## A comparison of lattice parameter c and mean nearest-neighbour distance across crystals of space group P3m1 that contain iodine

For this report I calculated the lattice parameter c and mean nearest-neighbour distance of 9 crystals of space group P3m1 that contain iodine, using SCAN in VASP, and the results are gathered in the table below.

```
crystal	c (Å)	mean nearest-neighbour distance (Å)
Ba2SbI	9.168	3.46
Pb2SbI	8.862	3.14
Ca2BiI	8.154	3.14
Ca2SbI	8.127	3.11
Sn2SbI	8.968	3.07
Ca2AsI	8.041	2.97
Ca2PI	8.019	2.92
Ag2PbAsI	8.119	2.73
Mg2PI	7.140	2.64
```

The lattice parameter c is largest for Ba2SbI, at 9.168 Å, and smallest for Mg2PI, at 7.140 Å. On the whole, crystals with a larger mean nearest-neighbour distance also have a larger lattice parameter c, although the pattern is not perfect. Ca2BiI goes against this. Its mean nearest-neighbour distance is larger than that of Sn2SbI (3.14 Å against 3.07 Å), yet its lattice parameter c is smaller (8.154 Å against 8.968 Å). For the 4 crystals that contain antimony, the average lattice parameter c comes to 8.781 Å, against 7.895 Å for the remaining crystals.